So far, 8 crystals of three elements have been calculated with PBE in Quantum ESPRESSO, and their volume per atom, net spin moment per atom and density are listed in the table. Mean atomic masses were taken from the formulas, not from the calculations.

```
crystal  structure  mean atomic mass (u)  volume per atom (Å³)  net moment per atom (μB)  density (g/cm³)
Al2CoO4     spinel                    25                 9.763                      0.00            4.298
TaV3O8        Cmmm                    38                10.535                      0.33            6.065
FePtSb       P-62m                   124                17.102                      0.90           12.062
BaTi3O6     P4/mmm                    38                12.155                      0.17            5.149
VCo3N        Pm-3m                    48                10.548                      0.96            7.611
VCrO3           R3                    30                 9.838                      0.46            5.095
TiCrSe2      P-3m1                    64                18.088                      0.99            5.917
Zr3VN4       Pm-3m                    48                11.550                      0.00            6.841
```

Ranked by volume per atom, TiCrSe2 stands at the top with 18.088 Å³ and Al2CoO4 at the bottom with 9.763 Å³. Looking across the table, mean atomic mass and volume per atom tend to rise together, although the trend is not strict. For VCo3N and BaTi3O6, things go the other way: VCo3N leads in mean atomic mass with 48 u against 38 u, but its volume per atom is smaller, at 10.548 Å³ compared with 12.155 Å³.